Density of states near the Fermi level and defect formation energy results for point defects in crystals that contain molybdenum

For 10 point defects in crystals that contain molybdenum, the density of states near the Fermi level and defect formation energy were calculated at the PBEsol level in VASP 6.6.1. The results are tabulated below.

```
crystal      crystal structure                                                                 defect  DOS within 0.4 eV of the Fermi level (states/eV per atom)  defect formation energy (eV)
AlMo3                    Pm-3n                                    Al-on-Mo antisite, cell of 32 atoms                                                      0.491                          1.89
ZrTi3Mo4Si8                 C2                      Zr-on-Ti antisite (site 1 of 2), cell of 32 atoms                                                      0.603                          0.16
VMoN2                    P-3m1                                     Mo-on-V antisite, cell of 36 atoms                                                      0.451                          1.53
TiPd2MoSi4              P4/mmm                                           Ti vacancy, cell of 31 atoms                                                      0.462                          2.10
GaMo2C                P6_3/mmc                                    Ga-on-Mo antisite, cell of 32 atoms                                                      0.570                          2.09
W7Mo                     P-4m2                                     W-on-Mo antisite, cell of 32 atoms                                                      0.459                         −0.08
TiMoN2                    C2/m                    N vacancy (next to 4 Mo and 2 Ti), cell of 31 atoms                                                      0.414                          2.99
MoO3                 ReO3 type                                            O vacancy, cell of 31 atoms                                                      0.154                          1.82
ZrMo2                 I4_1/amd  Mo vacancy, −0.8% biaxial strain in the (001) plane, cell of 23 atoms                                                      0.842                          3.29
MoN                     P6_3mc                                       H interstitial, cell of 33 atoms                                                      0.394                          1.95
```

The data showed no consistent trend between the density of states near the Fermi level and the defect formation energy. The highest defect formation energy in the table belonged to the Mo vacancy in ZrMo2, at 3.29 eV, and the lowest to the W-on-Mo antisite in W7Mo, at −0.08 eV. The Mo-on-V antisite in VMoN2 and the W-on-Mo antisite in W7Mo had nearly the same density of states near the Fermi level (0.451 states/eV per atom and 0.459 states/eV per atom) but clearly different defect formation energy: 1.53 eV against −0.08 eV. All defects were neutral, and their energies referred to atoms exchanged with the pure elements.